# Point defects in crystals that contain antimony: density of states near the Fermi level and outward shift of the neighbours

Listed are 11 point defects in crystals that contain antimony and their density of states near the Fermi level and outward shift of the neighbours. The calculations used r2SCAN and were carried out in the unnamed code.

```
crystal       crystal structure                                             defect  DOS within 0.4 eV of the Fermi level (states/eV per atom)  mean outward shift of neighbours (Å)
Ga2SbAs                     R3m                As-on-Sb antisite, cell of 28 atoms                                                      0.016                                  −0.1
GaBSb2                     P3m1  Ga-on-Sb antisite (next to 4 B), cell of 32 atoms                                                      0.134                                  −0.1
AlInSbN                    P3m1                In-on-Sb antisite, cell of 36 atoms                                                      0.175                                   0.0
PtSb2                      Pa-3                Sb-on-Pt antisite, cell of 48 atoms                                                      0.182                                   0.2
Cu2Ag10Sn3Sb                 Pm        Ag vacancy (site 7 of 10), cell of 31 atoms                                                      0.280                                  −0.1
Cu2Sb                    P4/nmm                       Sb vacancy, cell of 23 atoms                                                      0.304                                   0.0
La2SbTe3                 P4/nmm  Sb-on-Te antisite (site 2 of 3), cell of 24 atoms                                                      0.306                                   0.0
Cu3SbTe4                  I-42m                Cu-on-Sb antisite, cell of 40 atoms                                                      0.445                                  −0.3
ThSbTe                   P4/nmm                       Sb vacancy, cell of 23 atoms                                                      0.451                                  −0.1
Sb3Te2                     R-3m                Sb-on-Te antisite, cell of 65 atoms                                                      0.493                                   0.0
Cu3SbSe4                 Pmn2_1                       Sb vacancy, cell of 31 atoms                                                      0.577                                  −0.1
```

The density of states near the Fermi level ranges from 0.016 states/eV per atom for the As-on-Sb antisite in Ga2SbAs to 0.577 states/eV per atom for the Sb vacancy in Cu3SbSe4. Between the outward shift of the neighbours and the density of states near the Fermi level, this table shows no clear connection. The mean density of states near the Fermi level is 0.424 states/eV per atom for the 4 crystals that contain tellurium and 0.238 states/eV per atom for all others.